## Crystals that contain iridium compared by elastic constant C12, density and Debye temperature

Below are the elastic constant C12, density and Debye temperature of 13 crystals that contain iridium. The values are results of PET-MAD-S 1.6 calculations carried out with UPET 0.3.1.

```json
[
  {"crystal": "InIrBi (half-Heusler)", "C12 (GPa)": 75.37, "density (g/cm³)": 12.351, "elastic Debye temperature (K)": 192},
  {"crystal": "NbCu2Ir (P4/mmm)", "C12 (GPa)": 224.80, "density (g/cm³)": 12.153, "elastic Debye temperature (K)": 270},
  {"crystal": "Ta7Ir (Pm-3)", "C12 (GPa)": 110.07, "density (g/cm³)": 17.341, "elastic Debye temperature (K)": 270},
  {"crystal": "TiAlIrW (F-43m)", "C12 (GPa)": 194.16, "density (g/cm³)": 12.583, "elastic Debye temperature (K)": 279},
  {"crystal": "Ti3In3Ir2 (P-62m)", "C12 (GPa)": 113.04, "density (g/cm³)": 10.226, "elastic Debye temperature (K)": 318},
  {"crystal": "NbAl2Ir (P4/mmm)", "C12 (GPa)": 169.47, "density (g/cm³)": 9.338, "elastic Debye temperature (K)": 331},
  {"crystal": "CuAgRhIr (P3m1)", "C12 (GPa)": 124.40, "density (g/cm³)": 13.546, "elastic Debye temperature (K)": 333},
  {"crystal": "IrW7 (Pm-3)", "C12 (GPa)": 147.42, "density (g/cm³)": 19.379, "elastic Debye temperature (K)": 334},
  {"crystal": "CuIr (WC type)", "C12 (GPa)": 169.60, "density (g/cm³)": 16.096, "elastic Debye temperature (K)": 339},
  {"crystal": "Cu2Ir (CdI2 type)", "C12 (GPa)": 134.05, "density (g/cm³)": 13.947, "elastic Debye temperature (K)": 355},
  {"crystal": "TiCu4Ir (F-43m)", "C12 (GPa)": 118.56, "density (g/cm³)": 10.978, "elastic Debye temperature (K)": 406},
  {"crystal": "TaIr3 (Cu3Au type)", "C12 (GPa)": 160.38, "density (g/cm³)": 21.152, "elastic Debye temperature (K)": 420},
  {"crystal": "NbIr3 (Cu3Au type)", "C12 (GPa)": 167.21, "density (g/cm³)": 18.736, "elastic Debye temperature (K)": 436}
]
```

The elastic constant C12 ranges from 75.37 GPa for InIrBi to 224.80 GPa for NbCu2Ir. Comparing the elastic constant C12 with the Debye temperature for these crystals gives no clear relation.